### Computed effective electron mass and effective hole mass of crystals of space group I4/mmm

Using PBE in VASP, we calculated the effective electron mass and effective hole mass of 9 crystals of space group I4/mmm, which the table below summarizes.

| crystal | electron mass (mₑ) | hole mass (mₑ) |
|---|---|---|
| ScAg3Cl4F2 | 0.579 | 2.200 |
| Sr4Hf3O10 | 0.513 | 1.380 |
| RbAgSe | 0.419 | 1.097 |
| Li2Nb2PbO7 | 0.449 | 1.092 |
| CsRb5Br2O2 | 0.306 | 0.866 |
| Ba2Hf2SO5 | 0.429 | 0.506 |
| Bi2SeO2 | 0.159 | 0.493 |
| YAl2GaN4 | 0.196 | 0.412 |
| Mg2Pb3Se5 | 0.206 | 0.220 |

The effective hole mass mostly increases together with the effective electron mass. The trend does not hold for Mg2Pb3Se5 and Bi2SeO2. Although the effective electron mass of Mg2Pb3Se5 is larger (0.206 mₑ compared with 0.159 mₑ), its effective hole mass is smaller, at 0.220 mₑ against 0.493 mₑ.